**Calculated density of states near the Fermi level and work function for films with (010) faces that contain carbon**

The table lists the density of states near the Fermi level and work function of 9 films with (010) faces that contain carbon, calculated with PBE in CP2K 2026.2. All calculations used structures previously relaxed with PBEsol.

```
crystal         crystal structure   film  DOS within 0.2 eV of the Fermi level (states/eV per atom)  work function (eV)
ZrHf2CN2(010)                Imm2  6.8 Å                                                      0.245                2.52
HfTi2CN2(010)                Imm2  8.7 Å                                                      0.282                3.07
Ta3Nb2C5(010)                Immm  4.4 Å                                                      0.299                3.46
TiNb2CN2(010)                Imm2  6.5 Å                                                      0.365                3.16
HfTaNbC3(010)                Imm2  4.5 Å                                                      0.375                3.37
TaNbC2(010)                  R-3m  6.3 Å                                                      0.413                4.16
Ti2NbW3C6(010)               C2/m  4.6 Å                                                      0.511                4.21
TaNbCS(010)                  Imm2  9.5 Å                                                      0.521                4.61
ZrHfMo2C4(010)               C2/m  6.3 Å                                                      0.524                3.75
```

Of the crystals listed, ZrHfMo2C4(010) had the highest density of states near the Fermi level (0.524 states/eV per atom) and ZrHf2CN2(010) the lowest (0.245 states/eV per atom). A larger work function was, as a rule, accompanied by a higher density of states near the Fermi level. The comparison of Ti2NbW3C6(010) with ZrHfMo2C4(010) ran counter to this: a work function of 4.21 eV against 3.75 eV came with a density of states near the Fermi level of 0.511 states/eV per atom against 0.524 states/eV per atom, so the density of states near the Fermi level of Ti2NbW3C6(010) was lower.